For 10 crystals that contain carbon, the Fermi velocity and density of states near the Fermi level were computed at the PBEsol level with GPAW 26.7.0. The results are collected in the table. Prior to these calculations, all structures were relaxed using PBE. The column of mean atomic masses is taken from the formulas and does not stem from the calculations.

| crystal | structure | mean atomic mass (u) | mean Fermi velocity (×10⁵ m/s) | DOS within 0.2 eV of the Fermi level (states/eV per atom) |
|---|---|---|---|---|
| VGaSnC | P3m1 | 62.85 | 2.498 | 0.630 |
| LuCoC2 | Amm2 | 64.48 | 2.528 | 0.403 |
| VInSnC | P3m1 | 74.12 | 2.734 | 0.679 |
| NbSiC2 | P3m1 | 36.25 | 3.004 | 0.599 |
| TaNbCN | Cm | 74.97 | 3.333 | 0.528 |
| GeSn2C | R3m | 80.52 | 4.544 | 0.188 |
| TaC | P6_3/mmc | 96.48 | 6.224 | 0.433 |
| Si2GeC | R3m | 35.20 | 6.488 | 0.214 |
| HfWC2 | P-6m2 | 96.59 | 7.021 | 0.318 |
| TaWC2 | R-3m | 97.20 | 7.215 | 0.389 |

Where the Fermi velocity is higher, the density of states near the Fermi level is, as a rule, lower. This tendency is not followed by TaWC2 and GeSn2C. Although TaWC2 has the higher Fermi velocity (7.215 ×10⁵ m/s against 4.544 ×10⁵ m/s), its density of states near the Fermi level is higher (0.389 states/eV per atom against 0.188 states/eV per atom). The Fermi velocity ranges from 2.498 ×10⁵ m/s for VGaSnC to 7.215 ×10⁵ m/s for TaWC2.